A table of density of states near the Fermi level, distance to the site's neighbours and change in volume per atom for point defects in crystals that contain niobium

The 17 point defects in crystals that contain niobium in the following table are characterised by their density of states near the Fermi level, distance to the site's neighbours and change in volume per atom, each value being the result of a calculation with PBE in GPAW.

| crystal | crystal structure | defect | DOS within 0.4 eV of the Fermi level (states/eV per atom) | mean distance to neighbours (Å) | change in volume (%) |
|---|---|---|---|---|---|
| Ba2TiNbO6 | P4/mmm | 8.33% Cl | 0.28 | 2.464 | 6.1 |
| Ti3NbAl2C2 | P3m1 | 25% Ge | 0.50 | 2.763 | 5.4 |
| NbSiC2 | P6_3mc | Bi-doped, cell of 32 atoms | 0.38 | 2.315 | 4.0 |
| Nb2C | CdI2 type | 16.7% S | 0.48 | 2.349 | 3.7 |
| NbCo3 | P4/mmm | 16.7% Pt, −2% biaxial strain in the (001) plane | 0.75 | 2.583 | 3.5 |
| Hf3Nb3C5 | Cm | 20% B | 0.34 | 2.306 | 1.6 |
| NbMoCN | R3m | 25% O | 0.40 | 2.364 | 1.5 |
| NbReSi | P-62m | 16.7% Ge | 0.62 | 2.520 | 1.5 |
| TaNbC2 | P-6m2 | 6.25% P, +1.5% biaxial strain in the (0001) plane | 0.71 | 2.439 | 1.2 |
| TiTaNbC3 | P3m1 | Zr-doped, cell of 24 atoms | 0.32 | 2.277 | 1.2 |
| NbCo2 | cubic Laves | Zr-doped, cell of 24 atoms | 1.55 | 2.865 | 1.1 |
| Nb4AsP3 | C2 | 6.25% Hf | 0.32 | 2.615 | 0.8 |
| Nb4AlC3 | P6_3/mmc | 16.7% Zn | 0.26 | 3.019 | -0.1 |
| TiTaNb2C2 | P3m1 | 25% W | 0.52 | 2.136 | -0.3 |
| Nb3B4 | Immm | 6.67% Cr, −2% biaxial strain in the (001) plane | 0.33 | 2.402 | -0.6 |
| NbGa3 | I4/mmm | 20% Mo | 0.27 | 2.828 | -0.8 |
| TaNbWP3 | P3m1 | V-doped, cell of 24 atoms | 0.36 | 2.475 | -1.2 |

In this table the change in volume per atom does not follow the density of states near the Fermi level in any evident manner.